## Table of volume per atom, maximum zone-centre phonon frequency without LO shift and minimum optical phonon frequency for crystals of space group Cmmm

For 16 crystals of space group Cmmm, the volume per atom, maximum zone-centre phonon frequency without LO shift and minimum optical phonon frequency were calculated with MEAM using LAMMPS 22 Jul 2025, and the results are collected in the table below.

| crystal | volume per atom (Å³) | max. phonon at Γ, no LO shift (cm⁻¹) | min. optical phonon at Γ (cm⁻¹) |
|---|---|---|---|
| TiAl2 | 16.480 | 375.7 | 181 |
| MgAl3 | 18.157 | 330.2 | 134 |
| CoNi3 | 10.977 | 316.2 | 163 |
| Mn2FeNi9 | 11.278 | 311.2 | 110 |
| FeCoNi2 | 11.266 | 309.5 | 123 |
| FeCoNi6 | 11.116 | 307.8 | 145 |
| MnFeNi6 | 11.269 | 307.1 | 141 |
| MnFe2Ni9 | 11.257 | 306.1 | 115 |
| Fe7Co | 11.652 | 297.8 | 41 |
| Ni3Pd | 12.150 | 291.2 | 125 |
| Cr5Ni | 11.745 | 281.1 | 138 |
| MnFe3 | 11.852 | 272.4 | 88 |
| MnCo3 | 11.254 | 261.5 | 41 |
| Cr5Co | 11.636 | 258.1 | 94 |
| CoCu3 | 11.758 | 232.0 | 111 |
| Cu5Pt | 12.402 | 208.6 | 102 |

The highest maximum zone-centre phonon frequency without LO shift in the table belongs to TiAl2, at 375.7 cm⁻¹, and the lowest to Cu5Pt, at 208.6 cm⁻¹. As a rule, though not in every case, the minimum optical phonon frequency is higher where the maximum zone-centre phonon frequency without LO shift is higher. Mn2FeNi9 and Cr5Ni go against this tendency. Mn2FeNi9 has the higher maximum zone-centre phonon frequency without LO shift (311.2 cm⁻¹ against 281.1 cm⁻¹), yet its minimum optical phonon frequency is lower (110 cm⁻¹ against 138 cm⁻¹). The comparison of Fe7Co with CoCu3 also runs counter to the trend. With 297.8 cm⁻¹, Fe7Co has the higher maximum zone-centre phonon frequency without LO shift (the value for CoCu3 is 232.0 cm⁻¹), but its minimum optical phonon frequency of 41 cm⁻¹ is lower than the 111 cm⁻¹ obtained for CoCu3.